# Computed values for sheets that contain sulfur: mean nearest-neighbour distance, interlayer binding energy and layer spacing

Below are the mean nearest-neighbour distance, interlayer binding energy and layer spacing of 7 sheets that contain sulfur. All values come from calculations with LDA in SIESTA.

```json
[
  {"crystal": "WTeS", "form": "turned 180°, S over Te", "mean nearest-neighbour distance (Å)": 2.514, "binding energy of the two layers (J/m²)": 0.178, "layer spacing (Å)": 7.0736},
  {"crystal": "MoS2", "form": "parallel, S over a hollow", "mean nearest-neighbour distance (Å)": 2.389, "binding energy of the two layers (J/m²)": 0.285, "layer spacing (Å)": 5.9546},
  {"crystal": "NbS2", "form": "parallel, S over a hollow", "mean nearest-neighbour distance (Å)": 2.455, "binding energy of the two layers (J/m²)": 0.370, "layer spacing (Å)": 5.8528},
  {"crystal": "MoSeS", "form": "turned 180°, S over a hollow", "mean nearest-neighbour distance (Å)": 2.435, "binding energy of the two layers (J/m²)": 0.270, "layer spacing (Å)": 6.2362},
  {"crystal": "MoTeS", "form": "parallel, Te over a hollow", "mean nearest-neighbour distance (Å)": 2.511, "binding energy of the two layers (J/m²)": 0.365, "layer spacing (Å)": 6.3323},
  {"crystal": "SnBiSbS4", "form": "parallel, S over S", "mean nearest-neighbour distance (Å)": 2.763, "binding energy of the two layers (J/m²)": 0.120, "layer spacing (Å)": 13.2797},
  {"crystal": "TaS2", "form": "parallel, S over S", "mean nearest-neighbour distance (Å)": 2.445, "binding energy of the two layers (J/m²)": 0.183, "layer spacing (Å)": 6.3841}
]
```

- With 0.370 J/m², the interlayer binding energy of NbS2 is the highest in the table. The interlayer binding energy of SnBiSbS4, 0.120 J/m², is the lowest.
- Crystals with a larger layer spacing tend to have a lower interlayer binding energy, though not without exception.
- The trend does not hold for MoTeS and MoS2. Although MoTeS has the larger layer spacing, 6.3323 Å compared with 5.9546 Å, its interlayer binding energy of 0.365 J/m² is higher than that of MoS2, 0.285 J/m².
- MoTeS and TaS2 almost share a layer spacing (6.3323 Å, 6.3841 Å), while their interlayer binding energy values, 0.365 J/m² and 0.183 J/m², lie clearly apart.
- Among the crystals, 3 contain molybdenum. Their mean interlayer binding energy is 0.307 J/m², while the other crystals have a mean of 0.213 J/m².